### Maximum shift of a host atom and defect formation energy of cobalt interstitials

This table contains 8 cobalt interstitials. Their maximum shift of a host atom and defect formation energy were computed with PET-OMat-S in UPET 0.3.1.

| crystal | crystal structure | defect | max. shift of a host atom (Å) | defect formation energy (eV) |
|---|---|---|---|---|
| CoNi3Si8 | Pmmm | Co interstitial, cell of 25 atoms | 2.59 | -0.1 |
| CoAu5Sn6 | P-3m1 | Co interstitial, cell of 37 atoms | 0.19 | 0.0 |
| Al5Co2 | P6_3/mmc | Co interstitial, cell of 29 atoms | 0.15 | 0.5 |
| CoNiIrSi6 | Imm2 | Co interstitial, cell of 37 atoms | 0.14 | -0.3 |
| CoSi2 | I4/mmm | Co interstitial, −1.2% biaxial strain in the (001) plane, cell of 25 atoms | 0.10 | 0.3 |
| CoIrSi4 | R-3m | Co interstitial, cell of 25 atoms | 0.09 | -0.5 |
| Co3NiSi8 | Cmmm | Co interstitial, cell of 25 atoms | 0.09 | -0.5 |
| Al6CoRu3 | P3m1 | Co interstitial, cell of 31 atoms | 0.04 | -1.7 |

A higher defect formation energy is in general accompanied by a larger maximum shift of a host atom. The tendency is not followed by the Co interstitial in Al5Co2 and the Co interstitial in CoNi3Si8. Although the defect formation energy of the Co interstitial in Al5Co2 is higher (0.5 eV against -0.1 eV), its maximum shift of a host atom is smaller than that of the Co interstitial in CoNi3Si8 (0.15 Å against 2.59 Å). The defects are neutral, and their energies refer to atoms exchanged with the pure elements.